VASP 6.6.1 calculations with PBEsol supplied the Young's modulus, minimum direct gap and longitudinal speed of sound of the 9 crystals of space group Pmm2 tabulated below.

\begin{tabular}{lrrr}
\hline
crystal & Young's modulus (GPa) & minimum direct gap (eV) & longitudinal speed of sound (km/s) \\
\hline
Cd3HgSe2S2 & 43.67 & 0.237 & 3.63 \\
MgZnTeSe & 47.57 & 1.200 & 4.00 \\
MgZn5Te6 & 54.65 & 1.336 & 3.75 \\
Zn3CdTe3Se & 56.94 & 0.910 & 3.74 \\
Zn4Te3Se & 64.52 & 0.990 & 3.91 \\
Zn3HgSe2S2 & 67.82 & 0.649 & 4.19 \\
Al4BiSb3 & 69.72 & 0.922 & 4.31 \\
Al4Sb3P & 81.18 & 0.577 & 5.12 \\
Al2In2As3P & 86.34 & 0.845 & 4.96 \\
\hline
\end{tabular}

- Between Cd3HgSe2S2, at 3.63 km/s, and Al4Sb3P, at 5.12 km/s, lie all other longitudinal speeds of sound of the table.
- The longitudinal speed of sound and the Young's modulus mostly rise together in this table.
- Compared with Zn3CdTe3Se, MgZnTeSe has a higher longitudinal speed of sound, 4.00 km/s against 3.74 km/s. Even so, its Young's modulus of 47.57 GPa is lower than that of Zn3CdTe3Se, 56.94 GPa.
- The 3 crystals that contain aluminium have a mean longitudinal speed of sound of 4.80 km/s. The others average 3.87 km/s.

As with all calculations of this kind, the results do not show whether each crystal can be made, and some exist only on paper.